### Results for crystals of space group Cm that contain oxygen: band gaps

The table lists the band gaps of 11 crystals of space group Cm that contain oxygen, calculated with LDA in GPAW. Before these calculations, all structures had been relaxed with PBE. Mean atomic mass is derived from the formula, not from the calculations. Expect the LDA band gaps to be lower than measured ones, as is usual for this method.

| crystal | band gap (eV) | mean atomic mass (u) |
|---|---|---|
| TiSiN2O | 2.0 | 24.0 |
| Sc3AlO6 | 3.6 | 25.8 |
| SiGeN2O | 3.3 | 28.9 |
| Al3InO6 | 2.4 | 29.2 |
| Ti4SN4O | 1.7 | 29.6 |
| Zn4B3SbO10 | 2.2 | 32.0 |
| MgZn2O3 | 1.5 | 33.8 |
| Mg2CdO3 | 1.2 | 34.8 |
| Zr4SN4O | 1.9 | 46.9 |
| MgCd2O3 | 0.5 | 49.5 |
| CdSn3O4 | 0.8 | 66.6 |

The band gap is largest for Sc3AlO6, at 3.6 eV, and smallest for MgCd2O3, at 0.5 eV. As a rule, the mean atomic mass is lower for the crystals whose band gap is larger. SiGeN2O departs from the tendency relative to TiSiN2O: a larger band gap (3.3 eV against 2.0 eV) with a higher mean atomic mass (28.9 u against 24.0 u).